# Calculated band gaps for crystals of space group Pm

For 16 crystals of space group Pm, the band gaps were computed at the HSEsol level with VASP 6.6.1. The values are given in the table. Structural relaxation had been performed beforehand with PBE+D3(BJ). The mean atomic mass in the table was obtained directly from the formula and not from the calculations.

\begin{tabular}{lrr}
\hline
crystal & band gap (eV) & mean atomic mass (u) \\
\hline
WMoTe4 & 0.00 & 131.7 \\
TaGaSe2S2 & 0.48 & 78.8 \\
TiW2MoTe3Se4S & 0.00 & 103.5 \\
GaIn3Se4 & 0.99 & 91.3 \\
BiSb3Te6 & 0.21 & 134.0 \\
W3MoTeSe4S3 & 1.17 & 98.9 \\
W3MoTe4Se4 & 1.18 & 122.8 \\
Mo4TeSe7 & 1.12 & 88.7 \\
ZrPtSe2S2 & 0.83 & 84.7 \\
ZrHfP2I2 & 2.08 & 97.6 \\
TiSnSe2S2 & 0.00 & 64.8 \\
PtSnSe2S2 & 0.81 & 89.3 \\
TiPtSe2S2 & 0.61 & 77.5 \\
W2Mo2TeSe7 & 1.21 & 103.3 \\
HfSnSe2S2 & 0.00 & 86.5 \\
ZrSn3Te2Se6 & 0.00 & 98.0 \\
\hline
\end{tabular}

A mean band gap of 0.20 eV was found for the 4 crystals that contain tin, and one of 0.82 eV for the rest. No clear relation between the band gap and the mean atomic mass was found in this table.